What follows is a table of 16 crystals of space group P3m1. For each, the elastic constant C11, bulk modulus, mean nearest-neighbour distance and elastic constant C13 come from calculations with PET-OMat-S, carried out in UPET 0.3.1.

| crystal | C11 (GPa) | bulk modulus (GPa) | mean nearest-neighbour distance (Å) | C13 (GPa) |
|---|---|---|---|---|
| BaSrZnAs2 | 63.3 | 35.11 | 2.92 | 22 |
| GaIn5As3P3 | 94.1 | 53.34 | 2.58 | 26 |
| Ge13Pb3 | 79.1 | 45.98 | 2.56 | 26 |
| KNaGe7 | 54.6 | 37.92 | 2.82 | 30 |
| MgCd2AsP | 83.9 | 54.30 | 2.73 | 34 |
| MgHgS2 | 78.4 | 52.86 | 2.51 | 36 |
| AgAuSn2 | 71.2 | 61.53 | 2.85 | 45 |
| Fe6Si3SnPb2 | 187.1 | 108.84 | 2.45 | 52 |
| Al2B2P3N | 223.2 | 121.83 | 1.93 | 63 |
| Al3CoAg | 186.3 | 110.51 | 2.50 | 65 |
| Co5NiAg6 | 198.8 | 123.59 | 2.61 | 76 |
| NbSi5C6 | 408.6 | 199.11 | 1.92 | 82 |
| YScGaN3 | 311.5 | 174.14 | 2.26 | 83 |
| CdCu3O4 | 132.6 | 116.01 | 1.99 | 100 |
| Sc4AlGa3N8 | 242.1 | 149.23 | 2.01 | 108 |
| Al3CoIr4 | 385.8 | 219.34 | 2.56 | 133 |

The elastic constant C11 ranges from 54.6 GPa for KNaGe7 up to 408.6 GPa for NbSi5C6. The elastic constant C11 and the bulk modulus are broadly linked, in that crystals with a higher elastic constant C11 mostly show a higher bulk modulus. One exception is GaIn5As3P3. Its elastic constant C11 of 94.1 GPa is higher than the 71.2 GPa of AgAuSn2, but its bulk modulus, at 53.34 GPa, is lower than that of AgAuSn2, at 61.53 GPa. On average, the elastic constant C11 is 80.4 GPa for the 3 crystals that contain arsenic and 196.9 GPa for the remaining ones.

These results say nothing about whether each crystal can be made in practice, and some of the crystals exist only as calculated structures.